## Crystals of space group Cm: minimum direct gaps

Listed: minimum direct gaps of 15 crystals of space group Cm, computed with PBEsol in SIESTA. Structures were relaxed beforehand with r2SCAN, not with the method used here. No calculation was needed for the mean atomic mass, which follows directly from the formula.

| crystal | minimum direct gap (eV) | mean atomic mass (u) |
|---|---|---|
| Al2SiGeO7 | 3.6 | 24 |
| GaAl3N4 | 3.6 | 26 |
| Mg3Sc2Al3InO12 | 3.7 | 26 |
| Ga2B3P2N3 | 1.9 | 28 |
| Sc2Al3InN6 | 2.0 | 31 |
| Al4Ga3InN8 | 2.2 | 34 |
| Y2ScAlN4 | 1.1 | 38 |
| AlGa7N8 | 2.2 | 39 |
| YSc2InN4 | 1.4 | 44 |
| NbIn2SbO8 | 1.9 | 48 |
| AlGaAsP | 1.6 | 51 |
| BaSrHN | 1.9 | 60 |
| GaIn3P4 | 0.7 | 67 |
| Ga3SbAsP | 0.4 | 73 |
| Al2GaBSb4 | 0.2 | 78 |

The minimum direct gap ranges from 0.2 eV for Al2GaBSb4 to 3.7 eV for Mg3Sc2Al3InO12. A tendency is seen: as the mean atomic mass rises, the minimum direct gap mostly falls. The trend is not followed by BaSrHN and Y2ScAlN4. The mean atomic mass of BaSrHN is higher (60 u, against 38 u for Y2ScAlN4), while the minimum direct gap of BaSrHN, at 1.9 eV, is larger than the 1.1 eV of Y2ScAlN4. A mean minimum direct gap of 3.1 eV is found for the 3 crystals that contain oxygen, against 1.6 eV for the rest.